Calculations with PBE in VASP 6.6.1 give the density of states near the Fermi level, work function and net spin moment per atom of the 14 films with (100) faces listed in the table below. Before these calculations were made, the structures were relaxed with PBEsol, a different method.

```
crystal,crystal structure,film,DOS within 0.2 eV of the Fermi level (states/eV per atom),work function (eV),net moment per atom (μB)
VO2(100),–,"11 Å, O at the surface",0.4,5.7,0.337
Cr2SeO3(100),–,"9 Å, Se at the surface",0.4,5.3,0.693
CoNiCu(100),C2/m,6.1 Å,1.4,5.2,0.736
VPt3(100),I4/mmm,7.7 Å,1.1,5.1,0.200
CoRh(100),–,"8 Å, Co at the surface",1.4,5.0,1.241
CoCu2(100),C2/m,12.2 Å,1.0,4.9,0.492
MnAs(100),Pnma,10.8 Å,0.5,4.8,1.231
Co2NiCu(100),I4/mmm,3.4 Å,1.1,4.7,1.068
CoCu4(100),C2/m,14.6 Å,0.7,4.7,0.286
MnGaNi2(100),–,"8 Å, Mn at the surface",0.7,4.4,1.048
CoRuSiGe(100),–,"14 Å, Ge at the surface",0.5,4.3,0.079
InFe2Sb(100),P2_1,5.0 Å,0.9,4.2,1.133
Fe4Co(100),–,"11 Å, Fe at the surface",0.7,4.1,2.418
LuTi2Ge2Sb(100),–,"7 Å, Lu at the surface",0.8,3.3,0.132
```

Between the density of states near the Fermi level and the net spin moment per atom no clear relation can be seen in this table. The net spin moment per atom spans a range from 0.079 μB for CoRuSiGe(100) up to 2.418 μB for Fe4Co(100).